This entry collects change in volume per atom and distance to the site's neighbours of 15 point defects in crystals that contain indium. We calculated everything with MACE-MPA-0, using MACE.

```
crystal     crystal structure                                            defect  change in volume (%)  mean distance to neighbours (Å)
LaInCu2O4                C2/m    6.25% N, +2% biaxial strain in the (001) plane                   0.0                            1.806
LaIn5Ir                P4/mmm                        Al-doped, cell of 28 atoms                  -1.0                            3.292
AlGaIn2Sb4               Pmm2                        Zn-doped, cell of 32 atoms                  -0.2                            2.688
Sc2Al3InN6               P31m                        Ge-doped, cell of 36 atoms                   5.1                            2.403
Al3InN4                  P3m1                        Ti-doped, cell of 32 atoms                  -1.5                            1.951
GaInAs2                 P-4m2                                          12.5% Sn                   0.1                            2.679
ScGa2InO6                  R3                        Cd-doped, cell of 40 atoms                   0.5                            2.315
MgIn3                  I4/mmm                        Ga-doped, cell of 36 atoms                  -0.9                            3.236
Ga2In3As4P                R3m                        Pb-doped, cell of 30 atoms                   1.3                            2.739
Sc2InN3                  Immm                        Zr-doped, cell of 30 atoms                   0.4                            2.261
InAlN2                   P3m1   5.56% O, +1% biaxial strain in the (0001) plane                   0.2                            2.130
Al5InAs6                P-3m1                        Ge-doped, cell of 36 atoms                   0.3                            2.695
Ga3InO6                    R3                        Sc-doped, cell of 40 atoms                  -0.6                            2.139
In2S3                    R-3c                        Mg-doped, cell of 30 atoms                  -0.9                            2.607
GaInP2                    R3m  25% Pb, +1.5% biaxial strain in the (0001) plane                   2.3                            2.675
```

There is no obvious pattern linking distance to the site's neighbours to change in volume per atom among these crystals. Splitting the table: the 3 crystals that contain oxygen average 2.087 Å in distance to the site's neighbours, the rest 2.613 Å. The distance to the site's neighbours runs from 1.806 Å for LaInCu2O4 with 6.25% N up to 3.292 Å for Al-doped LaIn5Ir.